Calculated band gap and ionisation energy of films that contain hafnium

The table lists the band gap and ionisation energy of 10 films that contain hafnium, calculated with PBE in CP2K. The crystal structures had been relaxed with PBEsol before these calculations.

```
crystal	crystal structure	film	band gap (eV)	ionisation energy (eV)
HfC(110)	zinc blende	7.1 Å	0.357	3.31
Cs2HfS3(010)	P2_1/m	7.7 Å	2.566	4.29
HfSe2(001)	P2_1/c	12.9 Å	0.984	5.33
MgHf2O5(001)	Cmcm	10.4 Å	3.747	5.44
Y2HfGeO7(010)	Cm	9.3 Å	3.730	5.75
Hf2SeO3(001)	–	10 Å, Se at the surface	2.309	6.84
ZrHfO4(100)	P2_1	15.1 Å	3.497	7.16
HfO2(001)	P2_1/c	7.8 Å	4.118	7.24
HfSiO4(010)	Cmmm	16.3 Å	1.408	7.26
HfGeO4(100)	Cmmm	13.0 Å	1.098	8.00
```

- In this set, the band gap did not follow the ionisation energy in any clear way.
- Across the table, the ionisation energy ranged from 3.31 eV for HfC(110) to 8.00 eV for HfGeO4(100).
- ZrHfO4(100) and HfSiO4(010) had nearly the same ionisation energy (7.16 eV and 7.26 eV) but clearly different band gaps (3.497 eV and 1.408 eV).